**Calculated density, effective electron mass and formation energy of crystals of space group I-4 that contain oxygen**

Please find below the density, effective electron mass and formation energy of 13 crystals of space group I-4 that contain oxygen, which I calculated with PBEsol in the unnamed plane-wave code.

| crystal | density (g/cm³) | electron mass (mₑ) | formation energy (eV/atom) |
|---|---|---|---|
| Mg4SiGeO8 | 3.3 | 0.38 | -2.5764 |
| Sc2TaBiO8 | 7.5 | 1.15 | -2.5961 |
| Hf2NbGaO8 | 8.4 | 1.50 | -2.9705 |
| Cd4SiGeO8 | 5.8 | 0.26 | -1.6157 |
| HfGe2SnO8 | 7.6 | 0.28 | -2.1514 |
| Ga2CdO4 | 5.2 | 0.26 | -1.6281 |
| ZrHfGeSnO8 | 7.5 | 0.49 | -2.6142 |
| Mg4ZrGeO8 | 3.6 | 0.39 | -2.5891 |
| Sc2TaVO8 | 5.9 | 3.26 | -3.0654 |
| SnSiO4 | 3.3 | 0.60 | -2.0823 |
| SrHfTiPbO6 | 8.0 | 0.80 | -2.8957 |
| Sc2TaNbO8 | 6.3 | 2.43 | -3.1692 |
| LiAuRe2O8 | 7.4 | 0.72 | -1.3974 |

The 3 crystals that contain tantalum have a mean effective electron mass of 2.28 mₑ, the others one of 0.57 mₑ. The formation energy and the effective electron mass tend to move in opposite directions: crystals with a higher formation energy mostly show a smaller effective electron mass. An exception can be seen in LiAuRe2O8, whose formation energy (-1.3974 eV/atom) is higher than that of Mg4SiGeO8 (-2.5764 eV/atom), while its effective electron mass (0.72 mₑ) is larger than that of Mg4SiGeO8 (0.38 mₑ). Likewise, SnSiO4 has a higher formation energy than Mg4ZrGeO8, at -2.0823 eV/atom against -2.5891 eV/atom, but a larger effective electron mass, at 0.60 mₑ against 0.39 mₑ.